# Table of mean nearest-neighbour distance and surface energy for films with (10-10) faces

Listed below are 20 films with (10-10) faces. For each, the mean nearest-neighbour distance and surface energy were obtained by calculation with PET-MAD-S 1.6 in UPET.

| crystal | crystal structure | film | mean nearest-neighbour distance (Å) | surface energy (J/m²) |
|---|---|---|---|---|
| CsZrBr3(10-10) | P6_3/mmc | 6.9 Å | 2.9571 | 0.108 |
| CsCdBr3(10-10) | P6_3/mmc | 19.8 Å | 2.9798 | 0.113 |
| Cd3TeSe2(10-10) | P6_3mc | 7.6 Å | 2.6334 | 0.266 |
| MgTe(10-10) | wurtzite | 15.8 Å | 2.7572 | 0.340 |
| CdPbS2(10-10) | R-3m | 4.6 Å | 2.5815 | 0.384 |
| InAs(10-10) | wurtzite | 11.3 Å | 2.6093 | 0.504 |
| Mg2Pb(10-10) | CdI2 type | 11.7 Å | 3.0445 | 0.504 |
| Mg2Sn(10-10) | P-62m | 14.6 Å | 3.0487 | 0.557 |
| CuAu2Sn3(10-10) | P-3m1 | 3.7 Å | 2.6646 | 0.619 |
| PdBi(10-10) | NiAs type | 11.1 Å | 2.8008 | 0.674 |
| PtPb(10-10) | NiAs type | 7.6 Å | 2.7795 | 0.713 |
| NbMoAs2(10-10) | P-3m1 | 8.6 Å | 2.5011 | 1.453 |
| ScAgGe(10-10) | P-62m | 9.8 Å | 2.6902 | 1.516 |
| TaSiC2(10-10) | P6_3mc | 8.3 Å | 1.9123 | 1.814 |
| ZrV2N3(10-10) | P-3m1 | 5.2 Å | 1.8978 | 2.292 |
| HfMoP(10-10) | P-62m | 12.0 Å | 2.5476 | 2.357 |
| VBe2(10-10) | P6_3/mmc | 3.8 Å | 2.1677 | 2.929 |
| NbAl2Ru3(10-10) | P-3m1 | 11.3 Å | 2.5722 | 2.930 |
| Re2C(10-10) | P6_3/mmc | 7.4 Å | 2.0941 | 3.702 |
| TiTa2C3(10-10) | P-3m1 | 5.4 Å | 2.0062 | 3.966 |

The surface energy ranges from 0.108 J/m² for CsZrBr3(10-10) to 3.966 J/m² for TiTa2C3(10-10). The mean nearest-neighbour distance and the surface energy tend to move in opposite directions across the table. The tendency does not hold for PtPb(10-10) and CdPbS2(10-10). With a mean nearest-neighbour distance of 2.7795 Å, PtPb(10-10) exceeds CdPbS2(10-10) (2.5815 Å), but the surface energy of PtPb(10-10), 0.713 J/m², is higher than that of CdPbS2(10-10), 0.384 J/m². A further exception is Mg2Sn(10-10), whose mean nearest-neighbour distance of 3.0487 Å is larger than the 2.6334 Å of Cd3TeSe2(10-10), while its surface energy of 0.557 J/m² is higher than that of Cd3TeSe2(10-10) (0.266 J/m²). The 3 crystals that contain carbon have a mean surface energy of 3.161 J/m². For the remaining crystals the mean is 1.074 J/m². A similar mean nearest-neighbour distance does not imply a similar surface energy. For CdPbS2(10-10) and HfMoP(10-10) the mean nearest-neighbour distance is 2.5815 Å and 2.5476 Å, while the surface energy is 0.384 J/m² and 2.357 J/m².